I calculated the c-axis Drude plasma energy, density and bulk modulus of 10 crystals of space group I4mm with PBEsol in the unnamed code, and the results are in the table below.

| crystal | c-axis Drude plasma energy (eV) | density (g/cm³) | bulk modulus (GPa) |
|---|---|---|---|
| BaIn2AuGe | 2.93 | 8.402 | 58.3 |
| WSiGe | 3.13 | 11.148 | 210.8 |
| Zr2NbCN2 | 4.00 | 7.502 | 274.4 |
| BaGa3Cu | 4.49 | 6.605 | 61.4 |
| MgGa3Pt | 4.62 | 8.117 | 86.2 |
| SrRhGe3 | 4.66 | 6.875 | 90.7 |
| BaZn3Ga | 4.98 | 6.334 | 52.9 |
| TiTaVC3 | 5.70 | 8.792 | 308.3 |
| SrZn3Ga | 6.15 | 5.998 | 59.0 |
| CaZn3Ga | 7.13 | 5.559 | 64.7 |

Crystals with a higher c-axis Drude plasma energy mostly have a lower density. Compare TiTaVC3 and BaGa3Cu: the c-axis Drude plasma energy is higher for TiTaVC3 (5.70 eV, against 4.49 eV), but the density is higher (8.792 g/cm³, against 6.605 g/cm³).